This table gives calculated density, minimum direct gap and mean nearest-neighbour distance for 19 crystals that contain sulfur. The method is PBEsol, and the program is VASP. Mean atomic masses are given by the formula of each crystal and are not results of the calculations.

```
crystal       structure  density (g/cm³)  minimum direct gap (eV)  mean nearest-neighbour distance (Å)  mean atomic mass (u)
Pb4SeS3            R-3m            7.915                    0.187                               2.9651                125.49
Ag2PbS2           P-3m1            7.600                    0.246                               2.6721                 97.41
Ba2HfS4          I4/mmm            5.189                    0.786                               2.6412                 83.06
HfS2             rutile            6.107                    0.275                               2.4880                 80.87
ZrHfS4             Pmmn            5.552                    0.658                               2.5236                 66.33
CeSO       half-Heusler            5.741                    1.254                               2.6049                 62.73
Mn2SeS             R-3m            5.370                    0.555                               2.5378                 55.23
Mg2InAgS4         I-42m            3.584                    1.631                               2.4574                 49.94
Zr2SN2             Immm            4.817                    1.620                               2.2365                 48.50
Cu5PS4Cl2          Amm2            4.571                    1.288                               2.1944                 45.65
HfTiSi2S8         I-4m2            3.798                    1.137                               2.1922                 44.92
Ge2SnS2O4            P1            4.118                    1.715                               1.8781                 43.57
AgCSN            P6_3mc            3.187                    2.146                               1.5337                 41.49
WSO6               Cmmm            5.423                    0.962                               1.6902                 38.99
Al3InS6              Cm            3.241                    1.413                               2.2995                 38.81
KMg2GaS4          I-42m            2.610                    2.613                               2.4140                 35.71
Sr2MgSO6          Fm-3m            5.134                    2.226                               1.9216                 32.76
KNaS               Pnma            2.120                    2.544                               2.9257                 31.38
KLiH2S2           P-4m2            1.600                    3.014                               1.8847                 18.70
```

The largest minimum direct gap belongs to KLiH2S2 (3.014 eV), the smallest minimum direct gap to Pb4SeS3 (0.187 eV). The minimum direct gap and the density tend to move in opposite directions: a larger minimum direct gap usually comes with a lower density.

Sr2MgSO6 and Al3InS6 go against the tendency. With 2.226 eV against 1.413 eV, the minimum direct gap of Sr2MgSO6 is larger, while its density, 5.134 g/cm³, is higher than that of Al3InS6, 3.241 g/cm³. Another exception: CeSO has a larger minimum direct gap than Ba2HfS4 (1.254 eV against 0.786 eV), yet its density is higher, 5.741 g/cm³ compared with 5.189 g/cm³. Not all of these crystals are necessarily accessible. Calculations like these cannot decide that, and some structures exist only on paper.